Minimum direct gap, effective electron mass and effective hole mass computed for crystals of three elements

For 12 crystals of three elements, the table reports the minimum direct gap, effective electron mass and effective hole mass, computed at the BLYP level in SIESTA. Prior to these calculations, all structures had been relaxed using PBEsol. Unlike the other columns, the mean atomic mass is obtained from the formula alone.

```json
[
  {"crystal": "NaGaSe2", "structure": "I4/mcm", "mean atomic mass (u)": 62.66, "minimum direct gap (eV)": 1.659, "electron mass (mₑ)": 0.3, "hole mass (mₑ)": 0.629},
  {"crystal": "Hf3Ge3N8", "structure": "R3", "mean atomic mass (u)": 61.82, "minimum direct gap (eV)": 1.444, "electron mass (mₑ)": 0.3, "hole mass (mₑ)": 1.419},
  {"crystal": "HfSnO4", "structure": "P-4m2", "mean atomic mass (u)": 60.20, "minimum direct gap (eV)": 2.013, "electron mass (mₑ)": 0.3, "hole mass (mₑ)": 1.775},
  {"crystal": "HfSn3O8", "structure": "Pmmm", "mean atomic mass (u)": 55.22, "minimum direct gap (eV)": 1.426, "electron mass (mₑ)": 0.2, "hole mass (mₑ)": 1.609},
  {"crystal": "SiSn3O8", "structure": "Pmmm", "mean atomic mass (u)": 42.68, "minimum direct gap (eV)": 0.953, "electron mass (mₑ)": 0.2, "hole mass (mₑ)": 1.853},
  {"crystal": "GaAlP2", "structure": "P-4m2", "mean atomic mass (u)": 39.66, "minimum direct gap (eV)": 1.876, "electron mass (mₑ)": 0.6, "hole mass (mₑ)": 0.282},
  {"crystal": "ZrSiC2", "structure": "P6_3mc", "mean atomic mass (u)": 35.83, "minimum direct gap (eV)": 0.964, "electron mass (mₑ)": 0.5, "hole mass (mₑ)": 0.755},
  {"crystal": "GaAlN2", "structure": "P-4m2", "mean atomic mass (u)": 31.18, "minimum direct gap (eV)": 3.151, "electron mass (mₑ)": 0.3, "hole mass (mₑ)": 0.566},
  {"crystal": "MgGeO3", "structure": "R-3", "mean atomic mass (u)": 28.99, "minimum direct gap (eV)": 4.058, "electron mass (mₑ)": 0.3, "hole mass (mₑ)": 1.974},
  {"crystal": "Si3SnO8", "structure": "Pmmm", "mean atomic mass (u)": 27.58, "minimum direct gap (eV)": 3.029, "electron mass (mₑ)": 0.4, "hole mass (mₑ)": 1.428},
  {"crystal": "Mg2GeO4", "structure": "P-3m1", "mean atomic mass (u)": 26.46, "minimum direct gap (eV)": 3.583, "electron mass (mₑ)": 0.4, "hole mass (mₑ)": 4.629},
  {"crystal": "Mg2SiO4", "structure": "P-3m1", "mean atomic mass (u)": 20.10, "minimum direct gap (eV)": 4.948, "electron mass (mₑ)": 0.4, "hole mass (mₑ)": 3.443}
]
```

Across the table, the mean atomic mass mostly falls as the minimum direct gap rises, though not in every case. The tendency does not hold for NaGaSe2 and SiSn3O8. Although the minimum direct gap of NaGaSe2 is larger (1.659 eV compared with 0.953 eV), its mean atomic mass, 62.66 u, is higher than that of SiSn3O8, 42.68 u.